This table gives 13 crystals of space group P3m1 that contain carbon with their volume per atom, formation energy, density and density of states near the Fermi level, calculated in GPAW 26.7.0 with PBE.

| crystal | volume per atom (Å³) | formation energy (eV/atom) | density (g/cm³) | DOS within 0.2 eV of the Fermi level (states/eV per atom) |
|---|---|---|---|---|
| HfTaVC3 | 10.956 | −0.6740 | 11.28 | 0.29 |
| HfTa3C2N2 | 11.721 | −0.6555 | 13.70 | 0.46 |
| NbWCN | 10.751 | −0.5985 | 11.69 | 0.14 |
| NbMoCN | 10.682 | −0.5955 | 8.35 | 0.19 |
| ZrNbC | 15.407 | −0.5758 | 7.05 | 1.01 |
| VWC | 11.808 | −0.3295 | 11.57 | 0.47 |
| TaSi4C5 | 11.360 | −0.0726 | 5.17 | 0.26 |
| NbSi3C4 | 11.452 | −0.0474 | 4.08 | 0.32 |
| MoSi3C4 | 11.137 | 0.0204 | 4.25 | 0.17 |
| ZrSi2Ge2C | 16.842 | 0.1601 | 5.01 | 0.46 |
| Ti3Ge2SnC2 | 17.625 | 0.2091 | 5.08 | 0.50 |
| NbSi2Ge2C | 15.910 | 0.2573 | 5.33 | 0.40 |
| TaSiSnC | 17.022 | 0.5593 | 8.29 | 0.73 |

Crystals with a higher formation energy mostly have a larger volume per atom, with some exceptions. MoSi3C4 and ZrNbC go against this: MoSi3C4 has the higher formation energy (0.0204 eV/atom against −0.5758 eV/atom) but the smaller volume per atom (11.137 Å³ against 15.407 Å³). NbMoCN is another exception: its formation energy is higher than that of HfTaVC3 (−0.5955 eV/atom against −0.6740 eV/atom), yet its volume per atom is smaller (10.682 Å³ against 10.956 Å³). For the 6 crystals that contain silicon, mean formation energy is 0.1462 eV/atom. For all others it is −0.4600 eV/atom. The highest formation energy belongs to TaSiSnC (0.5593 eV/atom), the lowest formation energy to HfTaVC3 (−0.6740 eV/atom).